# A table of maximum gap near the Fermi level and maximum atomic spin moment for point defects in crystals that contain chlorine

We calculated the maximum gap near the Fermi level and maximum atomic spin moment of 6 point defects in crystals that contain chlorine with WC, using SIESTA, and list them in the table.

```
crystal   crystal structure                                                                 defect  max. gap near the Fermi level (eV)  max. spin moment of an atom (μB)
Rb2PbCl6              Fm-3m                                           Rb vacancy, cell of 35 atoms                               0.601                              0.04
K2BrCl               P4/mmm                                           Cl vacancy, cell of 31 atoms                               3.991                              0.13
LiCl                   Immm  Cl vacancy, +1.5% biaxial strain in the (110) plane, cell of 53 atoms                               3.821                              0.14
ZnGeCl6                   –                                    Zn vacancy, sheet, cell of 31 atoms                               2.196                              0.25
CdCl2                     –                                    Cd vacancy, sheet, cell of 35 atoms                               4.162                              0.25
Sr2NCl                 R-3m      C-doped, +1% biaxial strain in the (0001) plane, cell of 28 atoms                               1.058                              0.59
```

The maximum gap near the Fermi level ranges from 0.601 eV for the Rb vacancy in Rb2PbCl6 up to 4.162 eV for the Cd vacancy in CdCl2. For these crystals, there is no evident connection between the maximum gap near the Fermi level and the maximum atomic spin moment.